## Computed values of ionisation energy and minimum direct gap for films with (11-20) faces

The table below lists the ionisation energy and minimum direct gap of 13 films with (11-20) faces, all calculated with PBE+D3(BJ) in GPAW. The structures themselves come from an earlier relaxation with PBE, not from the method used for the properties.

| crystal | crystal structure | film | ionisation energy (eV) | minimum direct gap (eV) |
|---|---|---|---|---|
| CuCl(11-20) | wurtzite | 7.7 Å | 4.3 | 1.3 |
| AlGaBiSb(11-20) | – | 9 Å, Bi at the surface | 4.4 | 0.7 |
| AlGa2SbAs2(11-20) | P3m1 | 8.3 Å | 4.8 | 1.3 |
| InCuO2(11-20) | P3m1 | 3.5 Å | 4.9 | 1.1 |
| In3As2P(11-20) | P3m1 | 8.6 Å | 4.9 | 1.0 |
| AlGaAsN(11-20) | P3m1 | 5.4 Å | 5.1 | 0.8 |
| Ga2AsN(11-20) | P3m1 | 3.6 Å | 5.2 | 2.1 |
| CdTe(11-20) | wurtzite | 9.4 Å | 5.4 | 1.6 |
| ZnCdO2(11-20) | R3m | 3.4 Å | 5.5 | 1.8 |
| AlInP2(11-20) | R3m | 8.1 Å | 5.5 | 1.8 |
| Cd3TeSeS(11-20) | P3m1 | 6.6 Å | 5.6 | 1.5 |
| GaAlP2(11-20) | P3m1 | 5.8 Å | 5.7 | 1.4 |
| MgZnSe2(11-20) | P3m1 | 8.3 Å | 6.1 | 2.4 |

Of all the crystals in the table, MgZnSe2(11-20) has the largest minimum direct gap, at 2.4 eV, and AlGaBiSb(11-20) the smallest minimum direct gap, at 0.7 eV. A larger minimum direct gap and a higher ionisation energy tend to go together in these crystals, even if not every crystal fits the pattern. Not every pair follows this pattern. Compare Ga2AsN(11-20) and GaAlP2(11-20): Ga2AsN(11-20) has the larger minimum direct gap, 2.1 eV to 1.4 eV, and still its ionisation energy, 5.2 eV, is lower than the 5.7 eV of GaAlP2(11-20).